Calculated distance to the site's neighbours and change in volume per atom for nickel-doped crystals

I ran r2SCAN calculations in VASP 6.6.1 for 10 nickel-doped crystals, and the table collects the resulting distance to the site's neighbours and change in volume per atom.

| crystal | crystal structure | defect | mean distance to neighbours (Å) | change in volume (%) |
|---|---|---|---|---|
| SiS2 | I-42d | Ni-doped, cell of 24 atoms | 2.155 | -0.34 |
| ZnSnP2 | I-42d | Ni-doped, cell of 32 atoms | 2.222 | -1.31 |
| MgCuP | Pnma | Ni-doped, cell of 24 atoms | 2.378 | -1.28 |
| Co3Si | P6_3/mmc | Ni-doped, cell of 24 atoms | 2.437 | 0.17 |
| Al2Rh | antifluorite | Ni-doped, cell of 24 atoms | 2.464 | -1.10 |
| AlIr | CsCl type | Ni-doped, cell of 32 atoms | 2.535 | -0.61 |
| Cu3Au | Cu3Au type | Ni-doped, cell of 32 atoms | 2.555 | -1.83 |
| ZrMo2 | cubic Laves | Ni-doped, cell of 24 atoms | 2.657 | -1.27 |
| TiSi | Cmmm | Ni-doped, cell of 32 atoms | 2.695 | -1.12 |
| IrSi | P2_13 | Ni-doped, cell of 32 atoms | 2.697 | -0.83 |

Looking at the change in volume per atom, the range runs from -1.83 % for Ni-doped Cu3Au up to 0.17 % for Ni-doped Co3Si. I could not see any consistent connection between the changes in volume per atom and the distances to the site's neighbours in this set. Splitting the table helps here: the 4 crystals that contain silicon average -0.53 % in change in volume per atom, the others -1.23 %.